For 11 crystals of space group F-43m that contain tin, the density, lattice parameter a and band gap were calculated with LAK using VASP, and the results are given below. The mean atomic mass is taken from the formula rather than from the calculations.

```
crystal     density (g/cm³)   a (Å)  band gap (eV)  mean atomic mass (u)
Zn4SiSnO8               5.8  8.4911           2.18                    38
GeSnO4                  2.8  8.4186           2.94                    43
BaSrZrSnO6              6.1  8.3276           5.12                    53
BaSrHfSnO6              7.2  8.2810           4.98                    62
SnSiO4                  2.6  8.1287           3.70                    35
KLaTiSnO6               5.7  8.0153           3.49                    44
Li2AuSn                 7.7  6.5721           0.00                    82
Fe2PtSn                11.3  6.3033           0.00                   106
Fe2IrSn                11.5  6.2419           0.00                   106
Fe2RuSn                 9.1  6.2352           0.00                    83
Fe2NiSn                 8.4  6.1032           0.00                    72
```

- Of all entries, Zn4SiSnO8 has the largest lattice parameter a (8.4911 Å) and Fe2NiSn the smallest (6.1032 Å).
- A larger lattice parameter a is, as a rule, accompanied by a lower mean atomic mass.
- Fe2PtSn and Fe2NiSn go against this tendency. The lattice parameter a of Fe2PtSn is larger (6.3033 Å against 6.1032 Å), yet its mean atomic mass is higher: 106 u against 72 u.
- The 6 crystals that contain oxygen have a mean lattice parameter a of 8.2770 Å, the others one of 6.2911 Å.